This table holds calculated bulk modulus and Debye temperature for 16 crystals that contain lead. The method is PET-OMat-S, the program UPET. Unlike the other columns, the mean atomic mass comes from the formula alone.

| crystal | structure | bulk modulus (GPa) | mean atomic mass (u) | elastic Debye temperature (K) |
|---|---|---|---|---|
| Sc2Pd2Pb | P4/mbm | 93 | 101.99 | 255.6 |
| In5Fe6Pb | Immm | 78 | 93.03 | 258.7 |
| K2PbP3 | R-3m | 38 | 63.05 | 248.0 |
| Sn2Pb2TeSe2S | Pmmm | 46 | 121.18 | 192.0 |
| CdPbS2 | C2/m | 58 | 95.93 | 220.2 |
| Si3Ge2SnPb2C4 | P1 | 84 | 67.56 | 299.8 |
| HfFe2PbO6 | R3 | 131 | 59.34 | 371.5 |
| GePb3C2 | Imm2 | 60 | 119.71 | 227.1 |
| Si4PbC5 | Cm | 177 | 37.96 | 760.6 |
| TaPb2BiO6 | C2/m | 118 | 90.03 | 270.6 |
| SnPbTe2 | R-3m | 38 | 145.28 | 170.3 |
| K2PbBi3 | R-3m | 26 | 152.06 | 103.2 |
| Co3Pb2 | R-3m | 67 | 118.24 | 194.7 |
| GePb3C2 | P6_3mc | 53 | 119.71 | 178.6 |
| TaFePb2O6 | C2/m | 79 | 74.72 | 325.3 |
| Hg2Pb2Se3S | Pm | 37 | 135.57 | 138.0 |

The bulk modulus mostly rises with the Debye temperature: a higher Debye temperature tends to mean a higher bulk modulus. Compare K2PbP3 with Co3Pb2: Debye temperature 248.0 K against 194.7 K, bulk modulus 38 GPa against 67 GPa. The Debye temperature of K2PbP3 is higher, and still its bulk modulus is lower.

TaFePb2O6 and Sc2Pd2Pb also run against the tendency, since the Debye temperature is higher for TaFePb2O6 (325.3 K against 255.6 K) but the bulk modulus of TaFePb2O6 (79 GPa) is lower than that of Sc2Pd2Pb (93 GPa). For the 3 crystals that contain oxygen, the mean bulk modulus is 109 GPa. For the rest it is 66 GPa.